Table of surface energy, ionisation energy and minimum direct gap for films that contain aluminium

The table lists the surface energy, ionisation energy and minimum direct gap of 9 films that contain aluminium, calculated with r2SCAN in GPAW 26.7.0.

| crystal | crystal structure | film | surface energy (J/m²) | ionisation energy (eV) | minimum direct gap (eV) |
|---|---|---|---|---|---|
| Al2O3(100) | C2/m | 22.9 Å | 0.8 | 7.1 | 5.5 |
| AlGaS3(010) | Cc | 9.6 Å | 0.6 | 6.7 | 2.4 |
| AlAs(10-10) | wurtzite | 10.4 Å | 0.8 | 5.6 | 2.1 |
| Al3AsPN(11-20) | P3m1 | 3.7 Å | 0.3 | 5.8 | 2.1 |
| Al2GaAs3(010) | Imm2 | 12.1 Å | 0.9 | 5.4 | 2.0 |
| Al3InN4(010) | Cm | 8.0 Å | 2.0 | 5.5 | 2.0 |
| SrAlSnH(11-20) | P3m1 | 4.5 Å | 0.8 | 3.8 | 1.1 |
| Al2BAsP2(100) | Imm2 | 5.5 Å | 1.1 | 5.6 | 0.6 |
| AlGa2Sb2As(11-20) | P3m1 | 6.4 Å | 0.6 | 5.1 | 0.6 |

The ionisation energy and the minimum direct gap tend to rise together: a higher ionisation energy usually goes with a larger minimum direct gap. Al2BAsP2(100) and Al2GaAs3(010) go against this tendency. The ionisation energy of Al2BAsP2(100) is higher (5.6 eV against 5.4 eV), yet its minimum direct gap is smaller: 0.6 eV against 2.0 eV. Splitting the table gives a mean minimum direct gap of 1.5 eV for the 5 crystals that contain arsenic and 2.8 eV for all others.